This entry gives the calculated lattice parameter c, elastic constant C33, shear modulus and mean nearest-neighbour distance for 11 crystals with the hcp structure, obtained with PET-OMat-S in UPET 0.3.1.

\begin{tabular}{lrrrr}
\hline
crystal & c (Å) & C33 (GPa) & shear modulus (GPa) & mean nearest-neighbour distance (Å) \\
\hline
Au & 4.882 & 154 & 12.89 & 2.92 \\
Al & 4.786 & 98 & 13.66 & 2.82 \\
Sc & 5.141 & 90 & 24.59 & 3.21 \\
Pt & 4.658 & 329 & 29.17 & 2.79 \\
Pd & 4.612 & 251 & 34.79 & 2.78 \\
Ni & 4.073 & 361 & 77.28 & 2.48 \\
Co & 4.011 & 321 & 93.18 & 2.47 \\
Ir & 4.445 & 571 & 121.64 & 2.73 \\
Be & 3.555 & 334 & 127.02 & 2.20 \\
Re & 4.475 & 550 & 141.04 & 2.75 \\
Ru & 4.289 & 604 & 176.94 & 2.66 \\
\hline
\end{tabular}

The elastic constant C33 and the shear modulus mostly rise together: a higher elastic constant C33 usually comes with a higher shear modulus. Against the trend, the shear modulus of Au is lower than that of Sc, 12.89 GPa against 24.59 GPa, although its elastic constant C33 is higher, 154 GPa against 90 GPa. The elastic constant C33 hardly differs between Pt and Be, at 329 GPa and 334 GPa, while the shear modulus differs clearly, at 29.17 GPa and 127.02 GPa. No crystal here exceeds Ru in elastic constant C33 (604 GPa), and none falls below Sc (90 GPa).